## Calculated substitution energy and maximum gap near the Fermi level of silver-doped crystals

Each row gives the calculated substitution energy and maximum gap near the Fermi level of one of 9 silver-doped crystals (r2SCAN, VASP).

```
crystal      crystal structure                      defect  substitution energy (eV)  max. gap near the Fermi level (eV)
ZnHg2Te3                    C2  Ag-doped, cell of 24 atoms                     0.564                               0.570
Cd3Cu2Sn3O8                 C2  Ag-doped, cell of 32 atoms                     0.982                               0.430
LiNbO3                     R3c  Ag-doped, cell of 40 atoms                     4.244                               2.769
LiCl                 rock salt  Ag-doped, cell of 54 atoms                     3.208                               5.103
Na2Be2O3                P2_1/c  Ag-doped, cell of 28 atoms                     3.061                               3.760
CdAs2                   I4_122  Ag-doped, cell of 24 atoms                     1.171                               0.606
Sc4C3                    I-43d  Ag-doped, cell of 28 atoms                     4.190                               0.645
Cu2HgBr4                 I-42m  Ag-doped, cell of 35 atoms                    -0.058                               0.541
Cu2ZnSnS4                I-42m  Ag-doped, cell of 32 atoms                     1.631                               0.386
```

The substitution energy ranges from -0.058 eV for Ag-doped Cu2HgBr4 to 4.244 eV for Ag-doped LiNbO3. The substitution energy mostly rises with the maximum gap near the Fermi level: a larger maximum gap near the Fermi level tends to come with a higher substitution energy. Ag-doped ZnHg2Te3 goes against this: its maximum gap near the Fermi level is larger than that of Ag-doped Cu2ZnSnS4 (0.570 eV against 0.386 eV), yet its substitution energy is lower (0.564 eV against 1.631 eV).

All defects are neutral. Energies refer to exchange of atoms with the pure elements.